For 13 crystals that contain selenium, the elastic constant C11, Young's modulus and elastic constant C13 were calculated with PET-OMat-S using UPET 0.3.1 and are given below.

```
crystal,C11 (GPa),Young's modulus (GPa),C13 (GPa)
V2PSe (P-6m2),201.15,224.53,113.9
Be3HgSeS3 (P3m1),111.52,95.43,45.8
CaCu2GeSe4 (I-42m),76.60,38.21,43.6
Hg3SeS2 (I-4m2),74.38,43.15,40.5
Pb2SeS (R-3m),79.46,62.44,38.3
Zn3Hg5SeS7 (P3m1),72.81,51.54,38.1
Mg3Zn5SeS7 (P3m1),97.63,67.39,36.9
Al4HgAs4Se (R3m),110.61,85.97,32.1
Cd2HgSe2S (P3m1),71.06,41.83,30.5
ZnCd5Te4Se2 (P3m1),58.43,39.25,24.2
GeSnTeSe (R3m),65.42,42.33,20.3
CdPb4Se5 (I4/mmm),69.93,55.69,13.1
TeSeO2 (P4/mmm),260.12,94.12,-3.8
```

In this set, CaCu2GeSe4 has the lowest Young's modulus, 38.21 GPa, and V2PSe the highest, 224.53 GPa. In general, the elastic constant C11 is higher where the Young's modulus is higher. The tendency fails for CdPb4Se5 and CaCu2GeSe4. Although CdPb4Se5 has the higher Young's modulus, 55.69 GPa against 38.21 GPa, its elastic constant C11 of 69.93 GPa is lower than the 76.60 GPa of CaCu2GeSe4.